**Table of density and minimum direct gap for crystals that contain zinc**

The following data cover 9 crystals that contain zinc. Their density and minimum direct gap were calculated with vdW-DF-cx, using SIESTA. The mean atomic mass requires no calculation, being determined by the formula.

```
crystal       structure  density (g/cm³)  minimum direct gap (eV)  mean atomic mass (u)
ZrZn4Si2GeN8         P1             5.37                      2.9                  37.1
MgZnO2           P4/mmm             5.17                      2.8                  30.4
ZnAl2S4          spinel             3.23                      2.5                  35.4
ZnO           rock salt             6.88                      2.3                  40.7
ZnSnO2           P2_1/m             5.86                      1.8                  54.0
ZnSe           wurtzite             5.14                      1.4                  72.2
ZnO            wurtzite             5.60                      0.9                  40.7
ZnSnP2            I-42d             4.42                      0.8                  61.5
ZnSnS2            P-6m2             3.84                      0.7                  62.1
```

Where the mean atomic mass is higher, the minimum direct gap is generally smaller. ZnSe is an exception: its mean atomic mass is higher than that of ZnSnP2 (72.2 u against 61.5 u), yet its minimum direct gap is larger (1.4 eV against 0.8 eV). At 2.9 eV, the minimum direct gap of ZrZn4Si2GeN8 is the largest in the table. The minimum direct gap of ZnSnS2, at 0.7 eV, is the smallest.